### Calculated refractive index at 193 nm, band gap and reflectance at 589 nm for a set of crystals that contain sulfur

For 13 crystals that contain sulfur, the refractive index at 193 nm, band gap and reflectance at 589 nm listed in the table are results of calculations carried out with VASP 6.6.1 at the PBEsol level. The column of mean atomic masses derives from the formulas and not from the calculations.

```
crystal              refractive index at 193 nm  band gap (eV)  mean atomic mass (u)  reflectance at 589 nm (%)
Be4SO3 (Imma)                             2.761          3.849                  14.5                         12
Na2AlBS4 (I-4)                            2.467          3.644                  26.5                         17
Al2TeS2 (I4_1md)                          1.962          2.555                  49.1                         24
Ba3P2S8 (P-3m1)                           2.252          1.755                  56.2                         22
ScInAg2S4 (P2/m)                          1.577          0.821                  63.0                         29
AlCuS2 (P1)                               2.694          0.821                  38.7                         26
ZnCu2GeS4 (I-4)                           2.540          0.650                  49.2                         27
Cu2HgSnS4 (I-4)                           2.188          0.000                  71.8                         31
Ag2HgSnSe2S2 (Fmm2)                       1.975          0.000                  94.6                         27
Cu2HgGeTe2S2 (Fmm2)                       1.707          0.000                  90.0                         34
Ag2HgSnSe2S2 (Amm2)                       1.997          0.000                  94.6                         27
AgGaS2 (I4/mcm)                           2.178          0.000                  60.4                         30
Zn3Hg2TeS4 (R3m)                          1.880          0.000                  85.3                         26
```

ScInAg2S4 has the lowest refractive index at 193 nm in the table, 1.577, whereas that of Be4SO3, 2.761, is the highest. On the whole, the refractive index at 193 nm and the mean atomic mass move in opposite directions: where the refractive index at 193 nm is higher, the mean atomic mass is usually lower. One departure from the trend concerns Ag2HgSnSe2S2 (Amm2) and ScInAg2S4. Although the refractive index at 193 nm of Ag2HgSnSe2S2 (Amm2) is higher, at 1.997 compared with 1.577, its mean atomic mass is higher, 94.6 u against 63.0 u. For the 3 crystals that contain tellurium, the mean refractive index at 193 nm comes to 1.850, and for the remaining crystals to 2.263.